So we have 6 crystals that contain copper. For each, the table shows the formation energy, shear modulus and maximum zone-centre phonon frequency without LO shift, calculated with r2SCAN+D3(BJ). The code was the unnamed code.

```
crystal                formation energy (eV/atom)  shear modulus (GPa)  max. phonon at Γ, no LO shift (cm⁻¹)
MgCuBi (half-Heusler)                     -0.1456                 36.4                                200.74
LiCuS (half-Heusler)                      -0.8986                 46.9                                397.45
LuInCu2O4 (P-3m1)                         -1.9487                 38.3                                745.85
ScInCu2O4 (P-3m1)                         -1.9644                 43.8                                746.40
GaInCu2O4 (P-3m1)                         -1.3680                 46.8                                748.88
AlInCu2O4 (P-3m1)                         -1.7039                 52.4                                771.34
```

For the shear modulus, the two ends are AlInCu2O4 at 52.4 GPa and MgCuBi at 36.4 GPa. Now compare the shear modulus with the maximum zone-centre phonon frequency without LO shift. A higher shear modulus mostly comes with a higher maximum zone-centre phonon frequency without LO shift. The trend isn't perfect. Compare LiCuS with ScInCu2O4. Shear modulus: 46.9 GPa and 43.8 GPa. Maximum zone-centre phonon frequency without LO shift: 397.45 cm⁻¹ and 746.40 cm⁻¹. So LiCuS has the higher shear modulus, but its maximum zone-centre phonon frequency without LO shift is lower. The shear modulus of LiCuS is 46.9 GPa. For GaInCu2O4 it's 46.8 GPa. Almost the same. But the maximum zone-centre phonon frequency without LO shift is 397.45 cm⁻¹ for one and 748.88 cm⁻¹ for the other.